### On the band gaps of crystals that contain lanthanum

Here we turn to 13 crystals that contain lanthanum. Their band gaps, as listed in the table, come from calculations with HSE06 performed in VASP 6.6.1. The crystal structures had been relaxed beforehand with PBE. Only the mean atomic mass is independent of the calculations. It is obtained from the formula of each crystal.

```
crystal        structure  mean atomic mass (u)  band gap (eV)
LaCuTeO           P4/nmm                  86.5           2.35
La2MgO4           I4/mmm                  52.3           3.89
La2YScO6              R3                  50.8           5.99
La3YO6                Pm                  60.2           5.34
NaLaPI            P4/mmm                  79.9           0.71
La2Si2O7           Fd-3m                  40.5           5.48
La2ScAlO6         P4/mmm                  44.6           4.33
La2TiZnO6            R-3                  48.7           4.79
LaMg2TaO6           C2/m                  46.4           4.54
LaCuSeO           P4/nmm                  74.4           2.74
La4Lu2ScAlO12         Cm                  58.5           5.07
LaCuSO            P4/nmm                  62.6           2.99
LaTaSn2O6           C2/m                  65.3           2.51
```

A higher mean atomic mass generally goes along with a smaller band gap in this table. A comparison of La3YO6 with La2ScAlO6 runs the other way. With 60.2 u against 44.6 u, the mean atomic mass of La3YO6 is higher, while its band gap, 5.34 eV against 4.33 eV, is larger. Along LaCuSO 2.99 eV, LaCuSeO 2.74 eV, LaCuTeO 2.35 eV, where only one element changes as one goes down its group, the band gap diminishes from each member to the next.